### A table of density of states near the Fermi level, Young's modulus, volume per atom and Poisson's ratio for elemental crystals

The table lists the density of states near the Fermi level, Young's modulus, volume per atom and Poisson's ratio of 14 elemental crystals, which I calculated with PBE in Quantum ESPRESSO.

```
crystal	DOS within 0.2 eV of the Fermi level (states/eV per atom)	Young's modulus (GPa)	volume per atom (Å³)	Poisson's ratio
Sc (fcc)	1.97	59.2	24.63	0.308
Ti (fcc)	1.72	99.4	17.40	0.347
Pm (fcc)	1.38	55.1	34.13	0.251
Ag (fcc)	0.27	76.5	17.85	0.362
Si (Pm-3m)	0.43	75.2	16.19	0.375
Mo (bcc)	0.62	309.3	15.77	0.302
W (bcc)	0.46	383.3	16.14	0.290
Sn (diamond)	0.08	51.2	36.83	0.261
Li (bcc)	0.48	11.8	20.28	0.358
Co (Fd-3m)	1.10	219.9	11.46	0.310
Re (fcc)	0.87	467.5	14.99	0.287
Li (fcc)	0.50	14.9	20.25	0.321
Be (hcp)	0.06	332.2	7.90	0.057
Sr (bcc)	1.29	16.3	53.79	0.273
```

At the top of the range in Young's modulus is Re with 467.5 GPa, at the bottom Li (bcc) with 11.8 GPa. Crystals with a larger volume per atom mostly have a lower Young's modulus. Pm and Li (fcc) go against this. Pm has the larger volume per atom of the two (34.13 Å³ against 20.25 Å³), but its Young's modulus of 55.1 GPa is higher than the 14.9 GPa of Li (fcc). For Si the volume per atom is 16.19 Å³ and the Young's modulus 75.2 GPa. For W the volume per atom is similar at 16.14 Å³, but the Young's modulus is clearly different at 383.3 GPa.